**Computed electron affinity, minimum direct gap and ionisation energy for films that contain strontium**

Below are the electron affinity, minimum direct gap and ionisation energy of 7 films that contain strontium, obtained from HSE06 calculations in VASP. Structural relaxation preceded these calculations and used PBE.

| crystal | crystal structure | film | electron affinity (eV) | minimum direct gap (eV) | ionisation energy (eV) |
|---|---|---|---|---|---|
| SrCO3(001) | Pnma | 12.7 Å | 0.85 | 4.9 | 5.78 |
| SrCeO3(11-20) | P3m1 | 7.7 Å | 1.60 | 3.6 | 5.22 |
| SrBiBrO2(100) | Cmcm | 11.7 Å | 4.22 | 2.7 | 6.93 |
| SrCaTeS(11-20) | R3m | 11.0 Å | 2.27 | 2.4 | 4.71 |
| Sr2NF(11-20) | R-3m | 7.6 Å | 1.59 | 1.2 | 2.77 |
| Cs5Sr2BiSb2(100) | I4mm | 12.0 Å | 1.82 | 0.6 | 2.29 |
| BaSrMg4N4(110) | – | 11 Å, Sr at the surface | 3.00 | 0.5 | 3.46 |

No crystal in the table exceeds SrBiBrO2(100) in ionisation energy, at 6.93 eV, and none falls below Cs5Sr2BiSb2(100), at 2.29 eV. Ordered by ionisation energy, the crystals fall roughly into the same order of minimum direct gap. Compared with SrCO3(001), SrBiBrO2(100) has a higher ionisation energy (6.93 eV against 5.78 eV) but a smaller minimum direct gap (2.7 eV against 4.9 eV), contrary to the trend. Averaged over the 3 crystals that contain oxygen, the ionisation energy is 5.98 eV, against 3.31 eV for the rest.